## A table of mean nearest-neighbour distance and surface energy for films that contain oxygen

Each row is one of 7 films that contain oxygen, and the columns give its mean nearest-neighbour distance and surface energy as calculated with MACE-MPA-0 using MACE 0.3.16.

| crystal | crystal structure | film | mean nearest-neighbour distance (Å) | surface energy (J/m²) |
|---|---|---|---|---|
| TiO2(100) | rutile | 13.9 Å | 1.879 | 0.566 |
| InCuO2(11-20) | R-3m | 5.0 Å | 1.910 | 0.884 |
| PbSbAsO6(11-20) | P312 | 7.8 Å | 1.917 | 0.746 |
| Ga2CO(11-20) | P3m1 | 5.0 Å | 1.932 | 0.879 |
| MgPtO2(11-20) | R-3m | 4.5 Å | 1.940 | 0.955 |
| ZrTiN2O(010) | Cc | 5.4 Å | 1.957 | 1.276 |
| GaInO3(0001) | R-3 | 9.5 Å | 2.005 | 1.164 |

In most cases a crystal with a higher surface energy than another also has a larger mean nearest-neighbour distance. Not every pair follows this. For InCuO2(11-20) and PbSbAsO6(11-20) the surface energy is 0.884 J/m² and 0.746 J/m², and the mean nearest-neighbour distance is 1.910 Å and 1.917 Å, so InCuO2(11-20) has the higher surface energy but the smaller mean nearest-neighbour distance. Among these crystals, TiO2(100) has the smallest mean nearest-neighbour distance (1.879 Å) and GaInO3(0001) the largest (2.005 Å).